### Calculated maximum gap near the Fermi level, distance to the site's neighbours and change in volume per atom, point defects in crystals that contain sulfur

Runs in the unnamed code with rVV10 gave the maximum gap near the Fermi level, distance to the site's neighbours and change in volume per atom of the 8 point defects in crystals that contain sulfur listed in the table.

```
crystal,crystal structure,defect,max. gap near the Fermi level (eV),mean distance to neighbours (Å),change in volume (%)
SnS2,P6_3mc,"Si-doped, cell of 24 atoms",0.72,2.4167,-2.5
WS2,P6_3/mmc,"Er-doped, cell of 24 atoms",0.24,2.5934,3.7
MoS2,P6_3/mmc,"Br-doped, cell of 24 atoms",0.48,2.6905,1.4
GeSnS3,P2_1/c,"Bi-doped, cell of 40 atoms",0.52,2.7584,2.1
Sb2S3,Pnma,"Se-doped, cell of 40 atoms",1.15,2.7969,0.6
HfS2,CdI2 type,12.5% Ge,0.28,2.8303,-1.9
Zr2Sn2SeS7,P3m1,3.57% Br,0.24,2.8471,0.5
Ge8Se7S,Pm,"I-doped, cell of 32 atoms",0.79,3.0529,1.1
```

The largest distance to the site's neighbours in the table was found for I-doped Ge8Se7S, at 3.0529 Å. The smallest distance to the site's neighbours was that of Si-doped SnS2, at 2.4167 Å. No clear tendency linked the distance to the site's neighbours to the change in volume per atom among these crystals.